Calculations with PBEsol in VASP were carried out for 18 crystals that contain oxygen, and the resulting effective hole mass, mean nearest-neighbour distance and band gap are tabulated below.

```
crystal	hole mass (mₑ)	mean nearest-neighbour distance (Å)	band gap (eV)
InAg7O4 (R-3m)	0.31	2.086	0.3
Sr4As2O (I4/mmm)	0.34	2.718	1.1
ZrPbBi2O6 (R32)	0.62	2.146	1.0
LuScO3 (R-3c)	0.81	2.008	2.9
SiO2 (P4_2/mnm)	1.22	1.768	5.3
Zn2AlInO5 (P6_3/mmc)	1.28	1.949	1.6
SiSn3O8 (C2/m)	1.48	1.903	1.3
Ti2GeSnO8 (Pmmm)	1.63	1.947	1.3
Hf2SiSnO8 (Imm2)	1.67	1.908	2.5
Si3Sb4O12 (I-43d)	1.70	1.724	3.9
LaAl2BiO6 (R3)	2.08	2.001	3.1
Ti3GeO8 (Cm)	2.12	1.905	2.4
HfW2SnO10 (Pm)	2.14	1.896	1.6
SrHfGa2O6 (R32)	2.16	2.004	3.3
ZrHfGe2O8 (I-4m2)	2.33	1.811	4.2
NaReO4 (I4_1/a)	3.11	1.875	3.5
AlGaAg2O4 (Pc)	3.32	1.917	0.5
HfSiO4 (I-4m2)	5.28	1.829	4.1
```

Crystals with a larger mean nearest-neighbour distance are generally found to have a smaller band gap, although the trend is not followed in every case. An exception to this is found in SrHfGa2O6 and SiSn3O8. The mean nearest-neighbour distance of SrHfGa2O6 is larger (2.004 Å against 1.903 Å), yet its band gap is larger, at 3.3 eV compared with 1.3 eV. A second departure from the trend is seen for LuScO3 and AlGaAg2O4. Here the larger mean nearest-neighbour distance is held by LuScO3, at 2.008 Å as opposed to 1.917 Å, whereas its band gap of 2.9 eV is larger than the value of 0.5 eV calculated for AlGaAg2O4. If SiSn3O8 is compared with NaReO4, the values of mean nearest-neighbour distance, 1.903 Å and 1.875 Å, are seen to be close, while those of band gap, 1.3 eV and 3.5 eV, are not. A calculation with PBEsol usually yields a band gap smaller than the measured one.